This table holds 8 selenium vacancies in crystals that contain selenium. The density of states near the Fermi level and defect formation energy shown for each were calculated with PBEsol in VASP 6.6.1.

```
crystal    crystal structure                                                       defect  DOS within 0.4 eV of the Fermi level (states/eV per atom)  defect formation energy (eV)
FeCu2Se2S               P3m1                   Se vacancy (site 2 of 4), cell of 35 atoms                                                        0.6                           1.1
Nb3ReSe8                   –            Se vacancy (site 2 of 4), sheet, cell of 35 atoms                                                        0.5                           2.6
GaIn2Se4                   –           Se vacancy (next to 1 Ga), sheet, cell of 27 atoms                                                        0.2                           0.6
Ge2Se3S                    –            Se vacancy (site 1 of 3), sheet, cell of 35 atoms                                                        0.2                           0.2
ZrHfTaSe6                  –  Se vacancy (next to 1 Hf and 2 Zr), sheet, cell of 26 atoms                                                        0.4                           2.7
Ti3Se4                P6_3/m                   Se vacancy (6-fold site), cell of 27 atoms                                                        0.7                           3.7
ZrHfSe4                 R-3m   Se vacancy (next to 1 Hf, 3 Se and 3 Zr), cell of 23 atoms                                                        0.4                           0.6
PtTeSe                P2_1/m                                 Se vacancy, cell of 23 atoms                                                        0.4                           1.8
```

A higher density of states near the Fermi level tends to come with a higher defect formation energy here, although the pattern is not strict. There are exceptions, such as the Se vacancy in FeCu2Se2S and the Se vacancy in ZrHfTaSe6: the Se vacancy in FeCu2Se2S has the higher density of states near the Fermi level (0.6 states/eV per atom against 0.4 states/eV per atom), yet its defect formation energy is lower (1.1 eV against 2.7 eV). The defects are neutral, and their energies are given for atoms exchanged with the pure elements.